Table of formation energy and band gap for crystals of three elements

The formation energy and band gap reported here for 12 crystals of three elements are calculated values. I obtained them with PBEsol, as implemented in ABINIT 10.8.3, and list them in the table. The mean atomic mass is given for reference and comes from the chemical formula, not from any calculation.

| crystal | mean atomic mass (u) | formation energy (eV/atom) | band gap (eV) |
|---|---|---|---|
| Cd2TeSe (P-4m2) | 108 | -0.4562 | 0.397 |
| Mg4TeO7 (F-43m) | 28 | -2.0136 | 0.730 |
| LiMgN (P4_2/mmc) | 15 | -0.6542 | 2.119 |
| TiNbN2 (P-6m2) | 42 | -1.5053 | 0.000 |
| MgCuSn (half-Heusler) | 69 | -0.2006 | 0.000 |
| AlPO4 (P3_221) | 20 | -2.6973 | 5.714 |
| Ga3InO6 (Cm) | 42 | -1.8320 | 1.848 |
| MgHfN2 (I4_1/amd) | 58 | -1.6172 | 0.714 |
| TiCrN2 (P4/mmm) | 32 | -1.2888 | 0.000 |
| TaCo6W (P-6m2) | 90 | -0.2000 | 0.000 |
| Al3CoIr2 (C2/m) | 87 | -0.8153 | 0.000 |
| Al6WO12 (R-3) | 28 | -2.8090 | 3.207 |

On the whole, the mean atomic mass falls as the band gap rises: where the band gap is larger, the mean atomic mass is mostly lower. The trend breaks down for Cd2TeSe relative to TiNbN2. Its band gap is larger, at 0.397 eV against 0.000 eV, but its mean atomic mass is higher, at 108 u against 42 u. The comparison of MgHfN2 with TiCrN2 runs against the tendency too: the band gap is larger for MgHfN2 (0.714 eV) than for TiCrN2 (0.000 eV), but the mean atomic mass of MgHfN2 (58 u) is higher than the 32 u I calculate for TiCrN2.